Density of states near the Fermi level and volume per atom computed for crystals that contain zirconium

The table below lists the density of states near the Fermi level and volume per atom of 16 crystals that contain zirconium, calculated with LDA in CP2K.

| crystal | DOS within 0.2 eV of the Fermi level (states/eV per atom) | volume per atom (Å³) |
|---|---|---|
| Zr4Sb4C (I4/mmm) | 0.81 | 29.24 |
| ZrPb (Pnma) | 0.32 | 22.97 |
| ZrSnS4 (C2/m) | 0.14 | 21.37 |
| Zr2CuSb3 (P-4m2) | 0.54 | 21.10 |
| ZrCd2 (cubic Laves) | 1.33 | 20.17 |
| Zr2Ga (I4/mcm) | 0.87 | 19.15 |
| ZrGe (Pnma) | 0.22 | 17.87 |
| ZrMoPCl (Pmm2) | 0.45 | 16.38 |
| ZrGa3 (I4/mmm) | 0.22 | 16.31 |
| ZrZn2 (cubic Laves) | 1.20 | 15.60 |
| ZrZn3 (Cu3Au type) | 0.63 | 15.54 |
| Zr4CN3 (Cmmm) | 0.27 | 11.79 |
| Zr3VC4 (Pm-3m) | 0.33 | 11.55 |
| Zr3TiN4 (P4/mmm) | 0.35 | 11.03 |
| ZrMo3N4 (Cmmm) | 0.56 | 10.14 |
| ZrAlMoN3 (I4mm) | 0.41 | 9.91 |

The volume per atom and the density of states near the Fermi level appear to be unrelated in this table. For ZrZn2 and ZrZn3, the volume per atom is almost equal (15.60 Å³ and 15.54 Å³), but the density of states near the Fermi level is 1.20 states/eV per atom and 0.63 states/eV per atom, respectively. The highest density of states near the Fermi level in the table is that of ZrCd2, at 1.33 states/eV per atom, whereas ZrSnS4, at 0.14 states/eV per atom, has the lowest.